# Table of density and volume per atom for crystals that contain nitrogen

The table below lists density and volume per atom for 9 crystals that contain nitrogen. All values were calculated with PBE in the unnamed plane-wave code.

```json
[
  {"crystal": "Ta3BN3", "structure": "I4mm", "density (g/cm³)": 12.0, "volume per atom (Å³)": 11.8},
  {"crystal": "Hf3TiN3", "structure": "Pm-3m", "density (g/cm³)": 11.6, "volume per atom (Å³)": 12.8},
  {"crystal": "TaNiN2", "structure": "R-3m", "density (g/cm³)": 9.0, "volume per atom (Å³)": 12.3},
  {"crystal": "AuW2N3", "structure": "Amm2", "density (g/cm³)": 9.0, "volume per atom (Å³)": 18.7},
  {"crystal": "TaNb2N3", "structure": "R-3m", "density (g/cm³)": 7.1, "volume per atom (Å³)": 15.9},
  {"crystal": "Ga2In3B3N8", "structure": "P1", "density (g/cm³)": 5.7, "volume per atom (Å³)": 11.5},
  {"crystal": "Al2InN3", "structure": "Imm2", "density (g/cm³)": 4.8, "volume per atom (Å³)": 12.2},
  {"crystal": "BN", "structure": "P1", "density (g/cm³)": 2.7, "volume per atom (Å³)": 7.5},
  {"crystal": "Mg3GeN", "structure": "P6/mmm", "density (g/cm³)": 2.3, "volume per atom (Å³)": 22.9}
]
```

The volume per atom of Mg3GeN is the largest here, 22.9 Å³. The volume per atom of BN is the smallest, 7.5 Å³. In this set, the volume per atom doesn't follow the density in any clear direction.

Density is the mean atomic mass divided by the volume per atom. With the mass in u and the volume in Å³, multiplying by 1.6605 gives g/cm³. For the 3 crystals that contain boron, I get a mean volume per atom of 10.3 Å³. The remaining ones give 15.8 Å³. Keep in mind that PBE usually overestimates volumes slightly. That makes the densities slightly too low.